Calculated band gaps of crystals that contain sodium

Using the unnamed code with r2SCANh, we calculated the band gaps of 8 crystals that contain sodium. The results are tabulated here. Geometry relaxation had been carried out with PBE before these calculations. Mean atomic mass is derived from composition, not from the calculations.

| crystal | mean atomic mass (u) | band gap (eV) |
|---|---|---|
| NaAuTe (P4/nmm) | 115.9 | 0.55 |
| CsNaTe (P4/nmm) | 94.5 | 2.15 |
| NaAgTe (P4/nmm) | 86.2 | 1.45 |
| NaCuTe (P4/nmm) | 71.4 | 1.78 |
| NaAuO2 (C2/m) | 63.0 | 2.45 |
| NaLiTe (P4/nmm) | 52.5 | 3.44 |
| NaMnO2 (C2/m) | 27.5 | 3.40 |
| NaCrO2 (C2/m) | 26.7 | 4.21 |

Among all entries, NaCrO2 has the largest band gap at 4.21 eV, while NaAuTe has the smallest at 0.55 eV. In general, mean atomic mass falls as band gap rises in this set.

For CsNaTe and NaAgTe, the trend is reversed: 2.15 eV against 1.45 eV in band gap, but 94.5 u against 86.2 u in mean atomic mass, so the mean atomic mass of CsNaTe is higher. Replacing one element by its heavier group neighbour lowers band gap each time: NaCuTe 1.78 eV, NaAgTe 1.45 eV, NaAuTe 0.55 eV. The 5 crystals that contain tellurium have a mean band gap of 1.87 eV, the others 3.35 eV.